Values of outward shift of the neighbours, maximum shift of a host atom and defect formation energy are given for 9 point defects in crystals that contain oxygen. They were obtained from MACE-MPA-0 calculations run in MACE 0.3.16.

| crystal | crystal structure | defect | mean outward shift of neighbours (Å) | max. shift of a host atom (Å) | defect formation energy (eV) |
|---|---|---|---|---|---|
| HfTiO4 | Pmn2_1 | Hf-on-Ti antisite, cell of 24 atoms | 0.09 | 0.2 | -1.076 |
| Sc2O3 | Ia-3 | O vacancy, cell of 39 atoms | 0.20 | 0.2 | 0.070 |
| CsO2 | I4/mmm | Cs vacancy, −2% biaxial strain in the (001) plane, cell of 23 atoms | 0.00 | 0.5 | 2.496 |
| Al2O3 | R3m | Al vacancy (5-fold site), cell of 34 atoms | 0.06 | 0.2 | 3.301 |
| NbRuO4 | Cmmm | O vacancy (next to 1 Nb and 2 Ru), cell of 23 atoms | -0.18 | 0.3 | 3.685 |
| IrO2 | Cmmm | O vacancy (site 1 of 2), +1% biaxial strain in the (110) plane, cell of 23 atoms | -0.11 | 0.1 | 3.945 |
| MgZnO2 | R-3m | Mg vacancy, cell of 27 atoms | 0.18 | 0.2 | 6.020 |
| ZrHfSi2O8 | I-4 | Si vacancy (site 2 of 2), cell of 23 atoms | 0.20 | 0.2 | 13.227 |
| Hf2SiSnO8 | Imm2 | Hf vacancy (site 1 of 2), cell of 23 atoms | 0.14 | 0.2 | 15.774 |

The maximum shift of a host atom does not follow the outward shift of the neighbours in any consistent way here. Mean outward shift of the neighbours: 0.14 Å for the 3 crystals that contain hafnium, 0.03 Å for the rest.

The defect energies given are for neutral defects, with atoms exchanged with the pure elements.